### Table of band gap and effective electron mass: crystals of space group R3m

Calculated with r2SCAN in VASP: band gap and effective electron mass of 13 crystals of space group R3m. The crystal structures were relaxed beforehand with PBEsol. The formula alone gives the mean atomic mass. It is not an output of the calculations.

```
crystal     band gap (eV)  electron mass (mₑ)  mean atomic mass (u)
Tl3SbS3              1.49               0.392                118.73
TiSn3Se4S4           0.30               0.544                 70.68
CdSnTeSe             0.51               0.448                109.42
Na2Li2SO             2.98               0.420                 17.99
GaInP2               1.12               0.115                 61.62
ScZnInO4             2.36               0.290                 41.31
Na2Li2TeO            1.60               0.334                 33.91
AlBN2                3.70               0.422                 16.45
ScInN2               1.66               0.222                 46.95
MgAlInO4             3.32               0.327                 32.87
LiSbSeO              1.56               0.408                 55.92
Al4GaSb5             0.99               0.097                 78.65
Sc2ZnO4              3.22               0.788                 31.33
```

In this table, mean atomic mass and effective electron mass show no clear relation. Mean effective electron mass: 0.238 mₑ for the 4 crystals that contain indium, 0.428 mₑ for the others.